We report the effective hole masses of 16 crystals that contain nitrogen. The values were obtained from SCAN calculations in VASP 6.6.1. The mean atomic mass in the table is not a result of the calculations. It follows directly from the chemical formula.

| crystal | hole mass (mₑ) | mean atomic mass (u) |
|---|---|---|
| Sc2AlGaN4 (I-4) | 2.59 | 30 |
| Y2AlGaN4 (I-4) | 1.22 | 41 |
| CaCN2 (R-3m) | 0.86 | 20 |
| AlGaInN3 (P3m1) | 0.70 | 42 |
| YInN2 (R-3m) | 0.63 | 58 |
| Sc3Al2GaN6 (Cm) | 0.62 | 29 |
| SrTaNO2 (P4mm) | 0.53 | 63 |
| YAl3InN5 (Imm2) | 0.49 | 35 |
| GaN (wurtzite) | 0.42 | 42 |
| Y2Sc5InN8 (C222) | 0.40 | 39 |
| Y2Sc5GaN8 (C222) | 0.38 | 37 |
| ScAlGaN3 (I4mm) | 0.36 | 31 |
| InB2PN2 (P3m1) | 0.33 | 33 |
| NaNbN2 (R-3m) | 0.31 | 36 |
| AlBAsN (R3m) | 0.31 | 32 |
| In3BN4 (P3m1) | 0.17 | 51 |

The data give no clear sign that the effective hole mass depends on the mean atomic mass. Sc2AlGaN4 shows the largest effective hole mass, 2.59 mₑ. At the other end, In3BN4 has the smallest effective hole mass, 0.17 mₑ.